For 6 crystals that contain hydrogen, the formation energy, mean nearest-neighbour distance and minimum direct gap have been calculated with rVV10, using the unnamed code. The results are collected in the table below.

```
crystal	structure	formation energy (eV/atom)	mean nearest-neighbour distance (Å)	minimum direct gap (eV)
PH5C4SO4	P-1	-0.452	1.27	2.609
AsH5C4SO4	P-1	-0.430	1.28	2.581
H3C4S2NO	P-1	-0.223	1.31	1.101
H8C9S	P2_1/c	-0.112	1.20	2.598
H3Se2C4NO	P-1	-0.099	1.33	0.575
H8SeC9	P2_1/c	-0.069	1.21	2.402
```

Of the crystals in the table, PH5C4SO4 has the largest minimum direct gap, at 2.609 eV, and H3Se2C4NO the smallest, at 0.575 eV. Crystals with a larger minimum direct gap tend to have a smaller mean nearest-neighbour distance, although the relation is not strict. PH5C4SO4 and H8C9S form an exception: the larger minimum direct gap belongs to PH5C4SO4 (2.609 eV, compared with 2.598 eV), whereas its mean nearest-neighbour distance (1.27 Å) is larger than that of H8C9S (1.20 Å).